### Computed formation energy, density and mean nearest-neighbour distance for crystals of space group P6_3/mmc

This report covers 12 crystals of space group P6_3/mmc. Their formation energy, density and mean nearest-neighbour distance were obtained from TPSS calculations carried out in VASP and are given in the following table.

| crystal | formation energy (eV/atom) | density (g/cm³) | mean nearest-neighbour distance (Å) |
|---|---|---|---|
| TiAlAu | −0.494 | 9.29 | 2.66 |
| MgIn2Pb | 0.088 | 6.65 | 3.12 |
| YAlO3 | −3.342 | 4.58 | 1.94 |
| TiAlAg | −0.159 | 6.17 | 2.67 |
| SrO | −2.724 | 4.18 | 2.48 |
| TiN | −1.654 | 4.56 | 2.03 |
| Al3Si | 0.111 | 2.89 | 2.77 |
| Al3Ge | 0.094 | 3.78 | 2.85 |
| ZrN | −1.638 | 6.15 | 2.18 |
| Na2MgPb | −0.138 | 3.94 | 3.17 |
| ScN | −1.874 | 3.61 | 2.15 |
| RuSi | 0.086 | 6.37 | 2.34 |

Among all entries, the formation energy is highest for Al3Si, with 0.111 eV/atom, and lowest for YAlO3, with −3.342 eV/atom. In general, the higher the formation energy, the larger the mean nearest-neighbour distance, with some exceptions. The comparison of Al3Si with Na2MgPb runs against this tendency. Although the formation energy of Al3Si is higher, at 0.111 eV/atom compared with −0.138 eV/atom, its mean nearest-neighbour distance of 2.77 Å is smaller than the 3.17 Å of Na2MgPb. The tendency is not followed by TiN and SrO either. For TiN the formation energy is −1.654 eV/atom and for SrO it is −2.724 eV/atom, so that TiN has the higher formation energy. Its mean nearest-neighbour distance, however, is smaller: 2.03 Å for TiN against 2.48 Å for SrO.